# Selected films that contain arsenic and their calculated minimum direct gap, electron affinity and ionisation energy

For 8 films that contain arsenic, the minimum direct gap, electron affinity and ionisation energy given here were obtained from calculations with PBE0@PBE, performed in GPAW. The crystal structures used in these calculations had previously been relaxed with PBEsol.

```
crystal,crystal structure,film,minimum direct gap (eV),electron affinity (eV),ionisation energy (eV)
GaAs(10-10),wurtzite,13.8 Å,2.120,3.45,5.57
Ga5InAs6(010),Cm,18.2 Å,1.966,3.61,5.58
Ir2SbAsS2(001),P2_1,17.7 Å,1.757,4.07,5.78
AlGa2As3(010),Imm2,18.1 Å,2.580,3.62,5.80
Ga3AsP2(010),Cm,11.7 Å,2.969,3.56,5.90
AlTlAsP(11-20),P3m1,8.2 Å,2.409,3.61,6.02
AlGa2AsP2(11-20),P3m1,5.9 Å,1.862,4.50,6.15
Al3In2As5(100),Imm2,4.1 Å,3.079,3.11,6.19
```

The electron affinity and the minimum direct gap vary largely in opposite directions: a larger electron affinity usually coincides with a smaller minimum direct gap. A counterexample is provided by AlGa2As3(010) and GaAs(10-10). With an electron affinity of 3.62 eV, AlGa2As3(010) exceeds the 3.45 eV of GaAs(10-10) in this respect, yet its minimum direct gap is larger: 2.580 eV, as opposed to 2.120 eV for GaAs(10-10). The minimum direct gap ranges from 1.757 eV for Ir2SbAsS2(001) to 3.079 eV for Al3In2As5(100).